**Computed distance to the site's neighbours, maximum atomic spin moment and gap between filled and empty levels across a set of titanium-doped crystals**

This table reports the distance to the site's neighbours, maximum atomic spin moment and gap between filled and empty levels of 9 titanium-doped crystals, calculated with r2SCAN using the unnamed code.

```
crystal     crystal structure                      defect  mean distance to neighbours (Å)  max. spin moment of an atom (μB)  gap between filled and empty levels (eV)
MgTe                 wurtzite  Ti-doped, cell of 48 atoms                             2.81                             1.713                                       1.5
ZnTe              zinc blende  Ti-doped, cell of 32 atoms                             2.76                             1.631                                       1.0
Mg2AlAgTe4              I-42m  Ti-doped, cell of 40 atoms                             2.70                             0.976                                       0.7
InBiO3                    R3c  Ti-doped, cell of 40 atoms                             2.13                             0.758                                       0.7
Tl3AsSe3                  R3m  Ti-doped, cell of 28 atoms                             2.50                             0.630                                       0.4
AlGa2InAs4              P-4m2  Ti-doped, cell of 32 atoms                             2.52                             0.784                                       0.3
Na3VO4                  I-42m  Ti-doped, cell of 32 atoms                             1.82                             0.220                                       0.2
AlGa2N3                  Imm2  Ti-doped, cell of 30 atoms                             2.00                             0.602                                       0.0
TaNbO5                     P1  Ti-doped, cell of 42 atoms                             1.92                             0.099                                       0.0
```

There is a general tendency for the maximum atomic spin moment to be larger where the distance to the site's neighbours is larger. This does not hold for Ti-doped Tl3AsSe3 compared with Ti-doped InBiO3. With a larger distance to the site's neighbours, 2.50 Å versus 2.13 Å, Ti-doped Tl3AsSe3 nonetheless has a smaller maximum atomic spin moment, 0.630 μB versus 0.758 μB. Splitting the table into the 3 crystals that contain tellurium and the rest gives mean values of distance to the site's neighbours of 2.76 Å and 2.15 Å, respectively.